Comparison of electron affinity and surface energy across films that contain nitrogen

All 11 films that contain nitrogen in the table were calculated in the unnamed plane-wave code with r2SCAN, and the electron affinity and surface energy given are the resulting values.

```
crystal,crystal structure,film,electron affinity (eV),surface energy (J/m²)
MgGa2SiN4(100),I-42m,6.8 Å,5.9,3.519
MgZn2N2(11-20),P-3m1,5.0 Å,4.8,1.939
CdSiN2(010),Pna2_1,16.7 Å,3.9,1.916
Al2PN(11-20),P3m1,7.0 Å,3.5,0.443
YSc4N5(100),C2/m,18.8 Å,3.3,3.123
ScN(001),rock salt,6.7 Å,3.1,1.378
Mg3N2(11-20),R-3c,10.8 Å,2.1,1.689
ScAlN2(010),Pna2_1,13.7 Å,1.7,1.898
Sc2GaN3(100),Cmc2_1,10.7 Å,1.7,1.655
Li4HN(001),I4_1/a,4.9 Å,1.2,0.837
BN(10-10),wurtzite,6.6 Å,1.0,-0.436
```

The surface energy is highest for MgGa2SiN4(100) and lowest for BN(10-10), at 3.519 J/m² and -0.436 J/m² respectively. On the whole, crystals with a larger electron affinity also have a higher surface energy, though the trend is not strict. Comparing Al2PN(11-20) and ScAlN2(010) shows an exception. The electron affinity is larger for Al2PN(11-20) (3.5 eV) than for ScAlN2(010) (1.7 eV). The surface energy, however, is lower for Al2PN(11-20) (0.443 J/m²) than for ScAlN2(010) (1.898 J/m²).